# Band gap and density across a set of crystals of space group Pm

This table collects calculated values for 14 crystals of space group Pm. The properties shown are band gap and density, and every value comes from PBE+D3(BJ) calculations in SIESTA.

```
crystal      band gap (eV)  density (g/cm³)
Al8As3P5               1.8            2.880
Al4As3P                1.7            3.357
Ga8As3P5               1.1            4.509
Mg2Zn2Te3Se            1.0            4.609
MgZnCd2Se4             1.1            4.846
In8As3P5               0.3            4.972
Na2Sb2TeSe3            0.8            5.072
Si2GeSn3N8             1.1            5.080
MgZn2CdO4              0.8            5.234
In4As3P                0.0            5.243
Zn5CdHg2S8             1.2            5.320
Mg2Hg2Te3Se            0.4            5.942
CdHg5S6                0.0            6.953
ZnHg5S6                0.0            7.018
```

- A simple series shows a clear trend. In Al8As3P5 1.8 eV, Ga8As3P5 1.1 eV, In8As3P5 0.3 eV, one element is replaced by the next one down its group, and each replacement lowers the band gap.
- There is a tendency in the table: where the density is higher, the band gap is usually smaller. It is a tendency, not a strict law, so some crystals may not follow it.
- One exception is given by Zn5CdHg2S8 and In8As3P5, with values of density of 5.320 g/cm³ and 4.972 g/cm³ and values of band gap of 1.2 eV and 0.3 eV. Here the crystal with the higher density, Zn5CdHg2S8, has the larger band gap.

Calculations of this kind do not tell us whether all of these crystals can actually be made. Some of them exist only on paper.